Below are density, formation energy and volume per atom of 10 crystals that contain zinc. All values were calculated with PBEsol in VASP 6.6.1.

```
crystal      structure  density (g/cm³)  formation energy (eV/atom)  volume per atom (Å³)
ZnP2          P4_12_12             3.64                     -0.2407                19.341
MgZnO2              Pm             4.26                     -2.0884                11.858
Zn7CdTe2S6        P3m1             4.81                     -0.6262                21.978
ZnAl2Te4           I-4             4.99                     -0.4040                29.959
Mg2Zn9SnO12       P31m             5.32                     -1.6267                12.332
ZnPbAsP           P3m1             6.36                      0.0593                24.718
Zn4Ni3            C2/m             7.67                      0.0091                13.540
Er2ZnSi         P4/mmm             8.56                     -0.5399                20.758
ZnHg2N2         I4/mmm            10.73                      0.8467                15.309
HfZnCd            Pma2            10.96                     -0.0440                17.998
```

Volume per atom spans from 11.858 Å³ for MgZnO2 to 29.959 Å³ for ZnAl2Te4. In this set, formation energy does not follow volume per atom in any clear way.